Calculated values of band gaps for a set of crystals that contain gallium

For this table we calculated the band gaps of 12 crystals that contain gallium, using HSE06@PBE as implemented in GPAW. The geometries going into these calculations come from a prior relaxation with PBEsol. Keep in mind that the mean atomic mass comes from the chemical formula, not from the calculations.

| crystal | structure | mean atomic mass (u) | band gap (eV) |
|---|---|---|---|
| AlGa3Sb4 | P-4m2 | 90.4 | 0.945 |
| AlGaTe3 | Cm | 95.9 | 0.649 |
| Al3GaB2As6 | P31m | 51.8 | 1.282 |
| GaAlN2 | P4/mmm | 31.2 | 2.349 |
| AlGaO3 | R-3 | 28.9 | 5.917 |
| Mg2Ga3InO8 | R-3m | 35.8 | 4.289 |
| Al3GaS6 | R-3 | 34.3 | 2.203 |
| Al2Ga2PN3 | Pm | 33.3 | 1.226 |
| Al3GaO6 | R32 | 24.7 | 6.729 |
| AlGa2P3 | P6_3mc | 43.2 | 2.146 |
| SrLiGaP2 | I-4m2 | 45.2 | 1.360 |
| Al3Ga5N8 | P3m1 | 33.9 | 3.782 |

The largest band gap in this set belongs to Al3GaO6 (6.729 eV). The smallest belongs to AlGaTe3 (0.649 eV). On the whole, mean atomic mass and band gap move in opposite directions here: a higher mean atomic mass usually comes with a smaller band gap.

One exception is Mg2Ga3InO8. Its mean atomic mass is higher than that of Al2Ga2PN3 (35.8 u against 33.3 u), yet its band gap is larger (4.289 eV against 1.226 eV). Similar mean atomic mass does not guarantee similar band gap: Al2Ga2PN3 has 33.3 u and 1.226 eV, while Al3Ga5N8 has 33.9 u and 3.782 eV. The 3 crystals that contain oxygen have a mean band gap of 5.645 eV. The others average 1.771 eV.